### Computed density and volume per atom for a set of crystals of space group R-3m

Calculated values of density and volume per atom are reported here for 11 crystals of space group R-3m. They were obtained with the unnamed plane-wave code at the PBEsol level. Unlike the other columns, the mean atomic mass is obtained from the formula alone and not from the calculations.

```
crystal   mean atomic mass (u)  density (g/cm³)  volume per atom (Å³)
CrAuO2                   70.24              9.9                 11.75
Sn                      118.71              7.4                 26.57
Mg5Cd3O8                 36.67              5.6                 10.78
CoO                      37.47              6.9                  8.96
Ti7Mo                    53.88              5.5                 16.34
WSe2                    113.93              9.6                 19.61
LiAuBr2                  90.93              6.9                 21.82
Pd                      106.42             12.2                 14.53
Cr                       52.00              6.5                 13.25
Zr2C                     64.82              6.4                 16.76
B13C2                    10.97              2.5                  7.37
```

- In most cases, a crystal whose density is higher also has a mean atomic mass that is higher.
- The trend does not hold for CoO and Zr2C. The density is higher for CoO (6.9 g/cm³) than for Zr2C (6.4 g/cm³), but the mean atomic mass of CoO, 37.47 u, is lower than the 64.82 u of Zr2C.
- The lower density of Zr2C relative to CoO, despite its heavier atoms, follows from its larger volume per atom, 16.76 Å³ compared with 8.96 Å³. Since density is mean atomic mass over volume per atom, the extra volume more than offsets the additional mass.
- Across the table, the density is highest for Pd (12.2 g/cm³) and lowest for B13C2 (2.5 g/cm³).